We begin with a table of 8 crystals that contain cobalt and their net spin moments per atom. The values come from calculations with HSE03, carried out in the unnamed code. The crystal structures were relaxed beforehand with PBEsol, a different method from the one used for these values. The mean atomic mass in the table is not a result of the calculations. It follows directly from the formula.

```
crystal   structure  mean atomic mass (u)  net moment per atom (μB)
Cs2CoSe2       Ibam                    97                      0.60
LiNbCoO4     P4_322                    32                      0.43
Co3O4         Fd-3m                    34                      0.00
GaCo3Ge2     P6/mmm                    65                      0.21
MgCoO2         R-3m                    29                      0.75
Co3Se4         C2/m                    70                      0.17
Rb2CoSe2       Ibam                    78                      0.60
MnCoC2O6        R-3                    23                      0.20
```

In this table the net spin moment per atom and the mean atomic mass show no clear relation to each other.